The table below gives the longitudinal speed of sound and maximum atomic spin moment of 12 crystals that contain chromium, calculated with PBE in VASP. The mean atomic mass in the table is not a calculated result. It follows directly from the chemical formula.

```
crystal            longitudinal speed of sound (km/s)  mean atomic mass (u)  max. spin moment of an atom (μB)
TaCrC2 (P4/mmm)                                  7.07                  64.2                              2.23
Cr2CdSe4 (spinel)                                4.26                  76.0                              3.00
CrAgS2 (R3m)                                     4.80                  56.0                              2.89
CrC (rock salt)                                  7.89                  32.0                              1.50
CrFeO3 (R3c)                                     7.81                  31.2                              3.63
CrN (I4/mmm)                                     8.46                  33.0                              2.34
TiCrCN (P4/mmm)                                  9.24                  31.5                              2.20
Hf3CrN4 (Pm-3m)                                  6.26                  80.4                              3.03
CrTe (rock salt)                                 3.95                  89.8                              3.73
HfCrN2 (P4/mmm)                                  6.68                  64.6                              2.74
TiCrN2 (P4/mmm)                                  9.18                  32.0                              2.42
TaCrO4 (Cmmm)                                    6.88                  49.5                              2.78
```

In most cases, going to a crystal with a higher mean atomic mass brings a lower longitudinal speed of sound. TiCrN2 and CrFeO3 run against this: TiCrN2 has the higher mean atomic mass (32.0 u against 31.2 u), yet its longitudinal speed of sound is higher (9.18 km/s against 7.81 km/s). The highest longitudinal speed of sound in the table belongs to TiCrCN, at 9.24 km/s, and the lowest to CrTe, at 3.95 km/s. If we split the table, the 5 crystals that contain nitrogen average 7.96 km/s in longitudinal speed of sound, and the rest average 6.09 km/s.